# Computed elastic constant C33 and formation energy, crystals of two elements

Given: the elastic constant C33 and formation energy of 6 crystals of two elements, as calculated with PET-MAD-S 1.6 in UPET.

| crystal | C33 (GPa) | formation energy (eV/atom) |
|---|---|---|
| Na2Ga3 (I4/mmm) | 54.5 | -0.1663 |
| InPb2 (I4/mmm) | 60.9 | 0.0287 |
| ThZn2 (P6/mmm) | 70.9 | -0.3686 |
| V2N (I4_1/amd) | 371.6 | -1.0386 |
| NbN (I4_1md) | 542.3 | -1.3362 |
| BN (wurtzite) | 1021.6 | -1.3384 |

Where the elastic constant C33 is higher, the formation energy tends to be lower. InPb2 breaks this tendency: its elastic constant C33 is higher than that of Na2Ga3 (60.9 GPa against 54.5 GPa), yet its formation energy is higher (0.0287 eV/atom against -0.1663 eV/atom). Of these, InPb2 has the highest formation energy (0.0287 eV/atom) and BN the lowest formation energy (-1.3384 eV/atom).